## Results of a calculation of mean nearest-neighbour distance and work function for films that contain germanium

We calculated the mean nearest-neighbour distance and work function of 9 films that contain germanium with PBE as implemented in Quantum ESPRESSO 7.5, and the table that follows reports the values obtained.

```
crystal           crystal structure                   film  mean nearest-neighbour distance (Å)  work function (eV)
Ge3SnPb2(100)                 I-4m2                  9.0 Å                               2.7509                4.30
Au2Ge2Te5(11-20)              P-3m1                  8.4 Å                               2.7477                4.72
Ta2NbGe6(001)                  C222                 20.4 Å                               2.6392                4.37
Ti2SiGe(010)                   C2/m                  3.7 Å                               2.6254                3.82
PtGe(100)                      Pnma                 11.6 Å                               2.5046                4.76
CoNiSiGe(010)                Pmc2_1                 17.8 Å                               2.2952                4.29
NiPtSiGe(010)                P2_1/m                  3.6 Å                               2.2941                4.49
TaWSi2GeC(100)                    –  8 Å, C at the surface                               2.2543                4.51
Si5Ge3C2(100)                 I-4m2                  7.1 Å                               2.0953                4.56
```

In the present set, the mean nearest-neighbour distance varies without any clear dependence on the work function. Of all the crystals listed, Ge3SnPb2(100) shows the largest mean nearest-neighbour distance (2.7509 Å) and Si5Ge3C2(100) the smallest (2.0953 Å).